Calculations with PET-MAD-S 1.6 in UPET 0.3.1 gave the distance to the site's neighbours, change in volume per atom and substitution energy of 12 point defects in crystals that contain zirconium. The table below shows the results.

\begin{tabular}{lrrrrr}
\hline
crystal & crystal structure & defect & mean distance to neighbours (Å) & change in volume (\%) & substitution energy (eV) \\
\hline
ZrHf2C2 & R-3m & Sc-doped, cell of 35 atoms & 2.40 & 0.041 & 0.5 \\
ZrCo2Si2 & I4/mmm & Al-doped, cell of 25 atoms & 2.31 & 0.935 & 1.1 \\
Zr4HfC2N3 & R3m & B-doped, cell of 30 atoms & 2.36 & 0.857 & 1.3 \\
ZrHfN & Pmn2\_1 & Ta-doped, cell of 24 atoms & 2.20 & -1.338 & 0.6 \\
Zr5Al2C3 & R-3m & B-doped, cell of 30 atoms & 2.37 & 0.927 & 1.4 \\
Zr2HfTiSi4 & Pm & Sc-doped, cell of 32 atoms & 2.73 & 0.034 & 0.3 \\
Zr3Ta2C5 & R-3m & Ti-doped, cell of 30 atoms & 2.26 & -1.467 & 0.3 \\
ZrTe & WC type & Se-doped, cell of 36 atoms & 2.84 & -0.917 & -0.8 \\
ZrPt3Si4 & Pm & Nb-doped, −3\% biaxial strain in the (001) plane, cell of 32 atoms & 2.73 & -0.583 & 0.0 \\
ZrHfTiN3 & P3m1 & Bi-doped, cell of 24 atoms & 2.38 & 3.477 & 7.4 \\
ZrCuSiAs & P4/nmm & Hf-doped, cell of 32 atoms & 2.78 & -0.349 & 0.4 \\
Zr3TiN4 & P4/mmm & Pb-doped, +0.75\% biaxial strain in the (001) plane, cell of 32 atoms & 2.44 & 1.427 & 6.5 \\
\hline
\end{tabular}

Among these crystals, the substitution energy is highest for Bi-doped ZrHfTiN3 and lowest for Se-doped ZrTe. The values are 7.4 eV and -0.8 eV. Crystals with a larger change in volume per atom mostly have a higher substitution energy as well.

The tendency does not hold for Sc-doped Zr2HfTiSi4 and Ta-doped ZrHfN. The change in volume per atom of Sc-doped Zr2HfTiSi4 is larger: 0.034 % against -1.338 %. But its substitution energy is lower: 0.3 eV against 0.6 eV. Averaged over the 3 crystals that contain titanium, the substitution energy is 4.7 eV. Averaged over the others, it is 0.5 eV. The defect energies assume neutral defects. Atoms are exchanged with the pure elements.